The table lists density of states near the Fermi level and work function for 6 films that contain phosphorus. All values were calculated with RPBE in SIESTA. The structures used here come from an earlier relaxation with PBE.

```
crystal	crystal structure	film	DOS within 0.2 eV of the Fermi level (states/eV per atom)	work function (eV)
MoP(11-20)	WC type	8.1 Å	0.9	4.2
Cs2ZrAsP(010)	Immm	8.0 Å	1.1	2.4
Ir2P(111)	antifluorite	12.9 Å	0.4	4.2
TaNbAsP(100)	Imm2	6.7 Å	0.6	4.3
Zr2CoP(010)	P2_1/m	5.5 Å	1.0	2.9
Ta5As3P2(100)	–	9 Å, P at the surface	0.6	4.3
```

Compare work function and density of states near the Fermi level. In most cases, the crystal with the larger work function has the lower density of states near the Fermi level. The tendency does not hold for TaNbAsP(100) and Ir2P(111). The work function is 4.3 eV for TaNbAsP(100) and 4.2 eV for Ir2P(111). The density of states near the Fermi level is 0.6 states/eV per atom for TaNbAsP(100) and 0.4 states/eV per atom for Ir2P(111), so higher for TaNbAsP(100). Cs2ZrAsP(010) has the highest density of states near the Fermi level, at 1.1 states/eV per atom. Ir2P(111) has the lowest, at 0.4 states/eV per atom.